## Films that contain magnesium: band gap, electron affinity and ionisation energy

For 7 films that contain magnesium, the following table gives the band gap, electron affinity and ionisation energy as calculated with LDA in CP2K 2026.2. The crystal structures had been relaxed beforehand with HSE06.

| crystal | crystal structure | film | band gap (eV) | electron affinity (eV) | ionisation energy (eV) |
|---|---|---|---|---|---|
| MgNiO3(0001) | R-3 | 13.5 Å | 0.9 | 6.0 | 6.904 |
| Mg2CdSeS2(100) | Cmc2_1 | 6.2 Å | 2.5 | 3.6 | 6.113 |
| Mg2ZnCdO4(11-20) | P3m1 | 6.7 Å | 1.5 | 4.4 | 5.871 |
| MgTe(11-20) | NiAs type | 6.3 Å | 0.5 | 5.2 | 5.766 |
| MgHgTe2(110) | I-42d | 9.1 Å | 1.5 | 4.1 | 5.565 |
| MgVO3(010) | Cmcm | 20.3 Å | 0.5 | 4.0 | 4.511 |
| Mg3N2(10-10) | P6_3/mmc | 9.0 Å | 0.4 | 3.3 | 3.660 |

As a rule of thumb, the band gap tends to be larger where the ionisation energy is higher. There are exceptions. Not every crystal fits, though. MgNiO3(0001) has a higher ionisation energy than Mg2ZnCdO4(11-20) (6.904 eV against 5.871 eV), yet a smaller band gap (0.9 eV against 1.5 eV). The ionisation energy of Mg2ZnCdO4(11-20), 5.871 eV, is very close to that of MgTe(11-20), 5.766 eV. Their band gap is not: 1.5 eV for Mg2ZnCdO4(11-20) and 0.5 eV for MgTe(11-20). Looking down the ionisation energy column, the largest value belongs to MgNiO3(0001) (6.904 eV) and the smallest to Mg3N2(10-10) (3.660 eV).